Calculated density and minimum direct gap for a set of crystals of space group P222_1

For 10 crystals of space group P222_1, the density and minimum direct gap given here were obtained from calculations with PBEsol, performed in VASP 6.6.1.

| crystal | density (g/cm³) | minimum direct gap (eV) |
|---|---|---|
| Mg4HfTiO8 | 4.801 | 3.6 |
| BC2N | 3.475 | 2.0 |
| ScInAg2S4 | 4.445 | 1.3 |
| Al2AgAuS4 | 4.924 | 1.2 |
| ScInAu2S4 | 6.201 | 1.2 |
| MgZnCd2Te4 | 5.298 | 1.1 |
| MgZnCd2Se4 | 5.010 | 1.1 |
| Mg4HfTiS8 | 3.355 | 1.0 |
| Mg4HfTiSe8 | 4.761 | 0.6 |
| Ga2AgAuS4 | 5.713 | 0.4 |

Among the crystals in the table, Mg4HfTiO8 has the largest minimum direct gap, at 3.6 eV, and Ga2AgAuS4 has the smallest minimum direct gap, at 0.4 eV. No evident connection between the minimum direct gap and the density can be discerned in these data. The series Mg4HfTiO8 3.6 eV, Mg4HfTiS8 1.0 eV, Mg4HfTiSe8 0.6 eV, in which one element is exchanged for heavier members of its group, shows a minimum direct gap that decreases at each step.